We calculated the mean nearest-neighbour distance, density of states near the Fermi level, work function and surface energy of 14 films that contain silicon with LDA, using CP2K, and the results are collected in the following table.

| crystal | crystal structure | film | mean nearest-neighbour distance (Å) | DOS within 0.2 eV of the Fermi level (states/eV per atom) | work function (eV) | surface energy (J/m²) |
|---|---|---|---|---|---|---|
| NiSi(001) | P2_13 | 11.2 Å | 2.2812 | 0.3 | 4.8 | 1.13 |
| SiC(10-10) | NiAs type | 12.4 Å | 1.9766 | 0.4 | 6.1 | 3.63 |
| TiNiSi4(11-20) | R-3m | 9.1 Å | 2.3038 | 0.4 | 4.8 | 1.77 |
| SiGePbC(11-20) | P3m1 | 5.7 Å | 2.0372 | 0.5 | 5.0 | 1.13 |
| TiNiSi2(100) | Pmn2_1 | 9.5 Å | 2.3547 | 0.5 | 4.5 | 1.76 |
| ZrNiSi2(010) | Pmn2_1 | 11.3 Å | 2.3954 | 0.5 | 3.7 | 2.43 |
| Si2Sn(110) | I4_1/amd | 3.5 Å | 2.3965 | 0.5 | 4.6 | 1.05 |
| Ti2SiGe3(100) | C2 | 8.7 Å | 2.5347 | 0.5 | 4.4 | 1.75 |
| TiSi2(100) | Cmcm | 7.1 Å | 2.4406 | 0.6 | 4.5 | 2.38 |
| SiGe2C(11-20) | P3m1 | 5.3 Å | 2.0238 | 0.7 | 5.0 | 1.13 |
| TiSi(010) | Cmmm | 12.3 Å | 2.5988 | 0.7 | 3.9 | 1.49 |
| ZrTiSi2(010) | P2_1/m | 3.7 Å | 2.4992 | 0.7 | 4.3 | 2.22 |
| TiSiGe(001) | C2/c | 6.5 Å | 2.5454 | 1.0 | 4.1 | 2.07 |
| VSi2(0001) | P6_222 | 6.3 Å | 2.4565 | 1.0 | 4.6 | 2.54 |

The work function ranges from 3.7 eV for ZrNiSi2(010) to 6.1 eV for SiC(10-10). The work function tends to be smaller where the mean nearest-neighbour distance is larger, although the trend is not strict. One departure from the trend involves Ti2SiGe3(100) and ZrNiSi2(010): Ti2SiGe3(100) has the larger mean nearest-neighbour distance of the two (2.5347 Å versus 2.3954 Å) but the larger work function (4.4 eV versus 3.7 eV). The 3 crystals that contain carbon have a mean work function of 5.4 eV, compared with 4.4 eV for the remainder.